Crystals of four elements and their mean nearest-neighbour distance, formation energy and density

Below are 14 crystals of four elements. The columns give their mean nearest-neighbour distance, formation energy and density. These values come from PBEsol calculations in VASP. Mean atomic mass is taken from the formula. It is not part of the computed results.

```
crystal       structure  mean nearest-neighbour distance (Å)  mean atomic mass (u)  formation energy (eV/atom)  density (g/cm³)
CaMnCdO4           I4mm                                1.972                  38.8                     −1.9379             5.71
Al2InSbN4            Pm                                1.960                  43.3                     −0.5108             5.34
TiNb2Mo3N6         P3m1                                2.161                  50.5                     −1.0101             8.37
CaZr2PbO6          P4mm                                2.113                  52.6                     −2.9285             6.14
Ni2PtRu2Si10        R3m                                2.369                  53.0                     −0.4352             6.15
Al4NiCu2Ir         Pmm2                                2.519                  60.7                     −0.5138             7.89
Hf2Ti2MoN5         I4mm                                2.136                  61.9                     −1.6278             9.93
VWSi2Ge2           P4mm                                2.582                  72.7                     −0.2899             8.77
GaIn3AsP3          Amm2                                2.463                  72.8                     −0.2314             4.89
Ru2SnSeS2            Pc                                2.357                  77.3                     −0.4422             7.37
Mg2Mn3AlTe8        R-3m                                2.743                  90.1                     −0.3027             5.42
HfNb2WN2           P4mm                                2.183                  96.0                     −0.7335            12.25
NiAg11Sn3Sb          Pm                                2.839                 107.7                     −0.0147            10.06
CdPb2Se2S          Immm                                2.823                 119.5                     −0.5098             7.74
```

The largest mean nearest-neighbour distance belongs to NiAg11Sn3Sb, with 2.839 Å. The smallest belongs to Al2InSbN4, with 1.960 Å. The mean nearest-neighbour distance mostly grows with the mean atomic mass. A few crystals may break this pattern. HfNb2WN2 and Al4NiCu2Ir go against this tendency. HfNb2WN2 has the higher mean atomic mass, 96.0 u against 60.7 u. Yet its mean nearest-neighbour distance is smaller, 2.183 Å against 2.519 Å. Another exception follows from Hf2Ti2MoN5 and Ni2PtRu2Si10. For Hf2Ti2MoN5, the mean atomic mass is 61.9 u. For Ni2PtRu2Si10, it is 53.0 u. So Hf2Ti2MoN5 has the higher mean atomic mass. The mean nearest-neighbour distance of Hf2Ti2MoN5, however, is smaller: 2.136 Å against 2.369 Å.